The following table holds calculated values. It gives the minimum direct gaps for 19 crystals that contain zinc. The calculations used PBEsol+D3 in GPAW. The crystal structures had been relaxed beforehand with a different method, PBEsol. The column for mean atomic mass needs no calculation. It is taken from the chemical formula.

```
crystal	structure	minimum direct gap (eV)	mean atomic mass (u)
Mg2ZnCdO4	Pm	1.16	36.30
ZnF2	P6_222	4.17	34.46
ZnS	wurtzite	2.16	48.72
ZnHgPbTe3	Imm2	0.86	142.66
ZnGa6SiN8	Pm	1.63	38.99
K4ZnP2	R-3m	1.07	40.53
Zn2Al3InO8	Cm	2.15	32.47
Mg4ZnCdAs4	Pm	0.50	57.47
ZnGeN2	Pna2_1	1.87	41.51
CaZn3O4	P3m1	1.04	37.53
MgZnHgTe3	Imm2	0.69	112.18
ZnAlGaSe4	I-4	1.91	68.28
Zn3HgSe2S2	Amm2	0.75	77.35
Mg4ZnCdO6	P2/m	2.54	30.92
Zn2TeSe	P-4m2	0.97	84.33
MgZnSe2	P-4m2	1.75	61.91
Na2ZnGeO4	C222_1	2.75	31.00
ZnSO4	F-43m	4.47	26.91
Mg2ZnO3	P-3m1	3.15	27.00
```

Among these crystals, the minimum direct gap is largest for ZnSO4 (4.47 eV). It is smallest for Mg4ZnCdAs4 (0.50 eV). Crystals with a larger minimum direct gap mostly have a lower mean atomic mass. ZnAlGaSe4 and CaZn3O4 go against this tendency. The minimum direct gap of ZnAlGaSe4 is larger, at 1.91 eV against 1.04 eV. Yet its mean atomic mass is higher, at 68.28 u against 37.53 u. The tendency also fails for ZnS and Mg2ZnCdO4. Here ZnS has a larger minimum direct gap (2.16 eV versus 1.16 eV). Its mean atomic mass, however, is higher (48.72 u versus 36.30 u).